**Calculated volume per atom, shear modulus, bulk modulus and Poisson's ratio of crystals that contain strontium**

Here you'll find 11 crystals that contain strontium. For each, the volume per atom, shear modulus, bulk modulus and Poisson's ratio were calculated with PET-OMat-S in UPET 0.3.1.

```
crystal                    volume per atom (Å³)  shear modulus (GPa)  bulk modulus (GPa)  Poisson's ratio
SrMn2O4 (I4_1/a)                          13.30                   38                  99           0.3282
SrMgO2 (Pnma)                             13.64                   64                  99           0.2342
Sr2Au3PdGe4 (I2_12_12_1)                  21.71                   22                  67           0.3504
SrTiZnNi2 (Amm2)                          18.84                   20                  52           0.3270
SrCa (R-3m)                               48.35                    6                  13           0.3034
SrHfO3 (cubic perovskite)                 14.17                   98                 162           0.2488
SrScGa8 (C2/m)                            20.37                   20                  55           0.3342
Sr4MnPdO6 (C2/m)                          15.60                   53                  94           0.2637
Sr2CaMgCu4As4 (C2/m)                      20.58                   36                  62           0.2580
SrPdPt (Imma)                             20.58                   39                  95           0.3199
SrSnS2 (P2_1/c)                           27.46                   18                  32           0.2623
```

On the whole, a higher shear modulus goes along with a higher bulk modulus in this table. Sr4MnPdO6 doesn't follow this tendency: its shear modulus is higher than that of SrMn2O4 (53 GPa against 38 GPa), yet its bulk modulus is lower (94 GPa against 99 GPa). At 162 GPa, the bulk modulus of SrHfO3 is the highest bulk modulus here. The lowest bulk modulus is that of SrCa, at 13 GPa.